### Calculated longitudinal speed of sound, elastic constant C44 and density of states near the Fermi level for crystals of four elements

Here we give calculated longitudinal speed of sound, elastic constant C44 and density of states near the Fermi level for 13 crystals of four elements. All values come from PBEsol runs in VASP 6.6.1.

```
crystal     structure  longitudinal speed of sound (km/s)  C44 (GPa)  DOS within 0.2 eV of the Fermi level (states/eV per atom)
ZrNb2MoN4       P-3m1                                 8.3        236                                                        0.4
NbW2CN2         P-6m2                                 7.3        230                                                        0.3
NbW2CN2          P3m1                                 7.1        195                                                        0.3
Ta2VCN2          P3m1                                 7.1        189                                                        0.5
YFeNiSi2        I-4m2                                 6.9        113                                                        0.6
MnFeNiPd         P4mm                                 5.5        108                                                        0.7
Al3NiAgIr        P4mm                                 5.3         87                                                        0.3
HfTi2N2O         I4mm                                 7.2         87                                                        0.5
AlBPN            P3m1                                10.4         78                                                        0.3
TiNiRuSi2       I-4m2                                 6.8         61                                                        0.6
In2NiCu2Au       P3m1                                 4.1         34                                                        0.3
BaSbPO2        P4/mmm                                 5.3         33                                                        0.5
SrMg2InSn        I4mm                                 4.2         32                                                        0.3
```

Broadly, a higher elastic constant C44 goes with a higher longitudinal speed of sound in this set. NbW2CN2 (P3m1) runs against this trend: its elastic constant C44 is higher than that of AlBPN (195 GPa against 78 GPa), yet its longitudinal speed of sound, at 7.1 km/s, is lower than the 10.4 km/s of AlBPN. Likewise, the longitudinal speed of sound of YFeNiSi2 is lower than that of HfTi2N2O (6.9 km/s against 7.2 km/s), even though YFeNiSi2 has the higher elastic constant C44, 113 GPa compared with 87 GPa.